This table holds lattice parameter b and maximum zone-centre phonon frequency without LO shift of 10 crystals of space group C2, all worked out by calculation in the unnamed plane-wave code with HSE06.

\begin{tabular}{lrr}
\hline
crystal & b (Å) & max. phonon at Γ, no LO shift (cm⁻¹) \\
\hline
NiCu4Sn & 4.5796 & 236.4 \\
Cu4AgSn & 4.8379 & 200.2 \\
ZnAu2SiSe2S2 & 5.1817 & 467.9 \\
ZnCu2SiSe2S2 & 5.3892 & 495.9 \\
Al2Cu2SeS3 & 5.4062 & 438.4 \\
ZnAg2SiSe2S2 & 5.4331 & 499.9 \\
Li2Al2SeS3 & 5.6116 & 437.5 \\
Al2Au2SeS3 & 5.7294 & 435.9 \\
Al2Ag2SeS3 & 5.7683 & 437.1 \\
Cd2Ge2AsP3 & 5.7966 & 385.2 \\
\hline
\end{tabular}

Knowing the maximum zone-centre phonon frequency without LO shift of a crystal in this table says little about its lattice parameter b. There is no steady trend in the maximum zone-centre phonon frequency without LO shift across ZnCu2SiSe2S2 495.9 cm⁻¹, ZnAg2SiSe2S2 499.9 cm⁻¹, ZnAu2SiSe2S2 467.9 cm⁻¹, a series in which one element descends one group. ZnAg2SiSe2S2 has the highest maximum zone-centre phonon frequency without LO shift in the table, at 499.9 cm⁻¹, and Cu4AgSn the lowest, at 200.2 cm⁻¹.